## Density and mean nearest-neighbour distance across crystals of space group R3m that contain nitrogen

Here we give calculated density and mean nearest-neighbour distance for 11 crystals of space group R3m that contain nitrogen. All values come from PET-MAD-S 1.6 runs in UPET 0.3.1.

```
crystal     density (g/cm³)  mean nearest-neighbour distance (Å)
In4AsP2N              5.369                               2.4194
Al4AsP2N              2.926                               2.2058
Ga4AsP2N              4.818                               2.2226
Al3In2As4N            4.653                               2.3452
HfTaN2               11.573                               2.0531
CdSiN2                5.769                               1.8311
HfMoSiN               9.576                               2.2733
HfVSiN                8.554                               2.2306
Zr2Hf2N3             10.151                               2.2636
Al2GaInN4             5.137                               1.9257
YAlGa2N4              6.240                               2.1486
```

The highest density in the table belongs to HfTaN2 (11.573 g/cm³), the lowest to Al4AsP2N (2.926 g/cm³). No clear link between mean nearest-neighbour distance and density appears in these data. Taken as a group, the 4 crystals that contain hafnium have a mean density of 9.963 g/cm³, while the others have one of 4.987 g/cm³. Ga4AsP2N and HfVSiN have nearly the same mean nearest-neighbour distance (2.2226 Å and 2.2306 Å) but clearly different densities (4.818 g/cm³ and 8.554 g/cm³).